## Density, refractive index and effective electron mass across a set of crystals that contain zirconium

Calculated values of density, refractive index and effective electron mass for 11 crystals that contain zirconium are collected in the table. The calculations used PBEsol in VASP.

| crystal | structure | density (g/cm³) | long-wavelength refractive index | electron mass (mₑ) |
|---|---|---|---|---|
| ZrTiPb2O6 | Amm2 | 7.933 | 2.58 | 0.84 |
| ZrHf2SnO8 | Pmmm | 7.739 | 2.17 | 0.41 |
| ZrHfO4 | Pmmm | 7.369 | 2.22 | 0.75 |
| Ba2ZrHfO6 | Fm-3m | 7.363 | 2.20 | 0.47 |
| Zr3HfO8 | Amm2 | 7.285 | 2.34 | 0.79 |
| ZrHfTi2O8 | I-4 | 6.485 | 2.44 | 4.95 |
| ZrO2 | fluorite | 6.291 | 2.42 | 0.76 |
| ZrHfTi2O8 | Imm2 | 5.970 | 2.51 | 1.17 |
| Ca2ZrHfO6 | P4/mmm | 5.445 | 2.14 | 0.50 |
| ZrWO5 | I4mm | 4.311 | 2.04 | 0.43 |
| Mg4ZrGeO8 | I-4 | 3.563 | 1.78 | 0.39 |

With 2.58, ZrTiPb2O6 has the highest refractive index in the table, while Mg4ZrGeO8 has the lowest, 1.78. Crystals with a larger effective electron mass mostly have a higher refractive index as well, though not without exceptions. Compare ZrHfTi2O8 (I-4) with ZrTiPb2O6: ZrHfTi2O8 (I-4) has the larger effective electron mass, 4.95 mₑ against 0.84 mₑ, and still its refractive index (2.44) is lower than that of ZrTiPb2O6 (2.58). The 3 crystals that contain titanium have a mean refractive index of 2.51, the others one of 2.16.